**Films that contain tellurium: band gap and ionisation energy**

The table gives calculated values of the band gap and ionisation energy for 9 films that contain tellurium. The calculations were done in CP2K 2026.2 with PBE. A separate method, PBEsol, was used to relax the crystal structures before these calculations were made.

| crystal | crystal structure | film | band gap (eV) | ionisation energy (eV) |
|---|---|---|---|---|
| HgTe(110) | zinc blende | 4.6 Å | 1.39 | 4.878 |
| GeSnTe2(010) | Cm | 8.6 Å | 0.51 | 4.545 |
| Sn2Sb2Te4Se(010) | Cm | 12.2 Å | 0.32 | 4.388 |
| Sc2GeTe2Se2(100) | Imm2 | 5.6 Å | 0.59 | 4.734 |
| CaMgTe2(11-20) | P3m1 | 7.1 Å | 2.25 | 4.618 |
| GaInTe5(100) | I-4 | 15.9 Å | 0.90 | 4.843 |
| CrCdTeS(11-20) | P3m1 | 7.6 Å | 0.25 | 4.567 |
| TlBiTe2(11-20) | R-3m | 4.5 Å | 0.97 | 4.615 |
| InTe(101) | I4/mcm | 5.4 Å | 0.54 | 4.569 |

Among these crystals, the ionisation energy is highest for HgTe(110) (4.878 eV) and lowest for Sn2Sb2Te4Se(010) (4.388 eV). When the crystals are compared, those with a larger band gap usually also show a higher ionisation energy, though there may be exceptions. An exception is CaMgTe2(11-20): its band gap is larger than that of GaInTe5(100) (2.25 eV against 0.90 eV), yet its ionisation energy is lower (4.618 eV against 4.843 eV). Likewise, TlBiTe2(11-20) does not follow the pattern when it is compared with Sc2GeTe2Se2(100). With 0.97 eV for TlBiTe2(11-20) and 0.59 eV for Sc2GeTe2Se2(100), TlBiTe2(11-20) has the larger band gap, but its ionisation energy is lower (4.615 eV against 4.734 eV).